I ran PBEsol calculations in VASP 6.6.1 for 10 films that contain barium. The table gives their minimum direct gap and ionisation energy.

```
crystal         crystal structure                     film  minimum direct gap (eV)  ionisation energy (eV)
Ba2ICl3(001)                    –    9 Å, I at the surface                     4.27                   6.463
BaH2(100)                    Pnma                   13.3 Å                     2.94                   4.579
BaSnPbO4(001)                   –  13 Å, Pb at the surface                     2.79                   5.171
Ba3Lu2O6(101)              I4/mmm                   12.6 Å                     2.71                   4.082
Ba2PtH6(110)                 Cmce                   10.9 Å                     1.98                   3.723
BaSe(001)               rock salt                    6.6 Å                     1.97                   4.202
Ba2LiReO6(110)              Fm-3m                   11.4 Å                     1.68                   5.559
BaCaCu2O3(100)                  –  13 Å, Ca at the surface                     1.60                   4.012
BaS(110)                        –  11 Å, Ba at the surface                     1.53                   3.723
BaSrPI(11-20)                 R3m                    6.9 Å                     0.79                   3.088
```

Crystals with a higher ionisation energy mostly have a larger minimum direct gap as well. It is a tendency, not a strict rule. Compare Ba2LiReO6(110) with Ba3Lu2O6(101). Ba2LiReO6(110) has the higher ionisation energy of the two, 5.559 eV against 4.082 eV. Its minimum direct gap is still smaller, 1.68 eV against 2.71 eV. Ba2ICl3(001) comes out with the largest minimum direct gap, 4.27 eV. At the other end is BaSrPI(11-20), with 0.79 eV.